Density and volume per atom of crystals that contain antimony

For 10 crystals that contain antimony, we calculated the density and volume per atom. The calculations used SevenNet-l3i5 and were carried out in SevenNet. No calculation was needed for the mean atomic mass. The chemical formula fixes it.

| crystal | structure | density (g/cm³) | volume per atom (Å³) | mean atomic mass (u) |
|---|---|---|---|---|
| B4SbAsP2 | R3m | 4.583 | 13.67 | 37.73 |
| CaSbO3 | cubic perovskite | 4.813 | 14.48 | 41.97 |
| Na2Sr6BiSbO12 | R-3 | 5.345 | 15.46 | 49.75 |
| Li2PdSb | F-43m | 6.170 | 16.29 | 60.52 |
| TaNb3Sb2As2 | Pmm2 | 8.960 | 19.76 | 106.63 |
| Zr10Al3Sb3 | P-62m | 6.448 | 21.87 | 84.90 |
| CeAgSb2 | P4/nmm | 8.009 | 25.47 | 122.88 |
| NaSb | P2_1/c | 3.925 | 30.62 | 72.38 |
| GaIn5Sb4AsP | Cm | 5.283 | 32.39 | 103.06 |
| In4Sb3As | Amm2 | 5.358 | 34.84 | 112.44 |

In4Sb3As has the largest volume per atom in the table. The smallest belongs to B4SbAsP2. As a rule, the mean atomic mass is higher where the volume per atom is larger.

The tendency does not hold for NaSb and TaNb3Sb2As2. Of the two, NaSb has the larger volume per atom, at 30.62 Å³ compared with 19.76 Å³. But its mean atomic mass of 72.38 u is lower than the 106.63 u of TaNb3Sb2As2. GaIn5Sb4AsP and CeAgSb2 also go against the trend. GaIn5Sb4AsP has the larger volume per atom, at 32.39 Å³ against 25.47 Å³. Yet its mean atomic mass of 103.06 u is lower than the 122.88 u of CeAgSb2.

Calculations like these cannot tell whether every one of these crystals can actually be made. Some of them exist only on paper.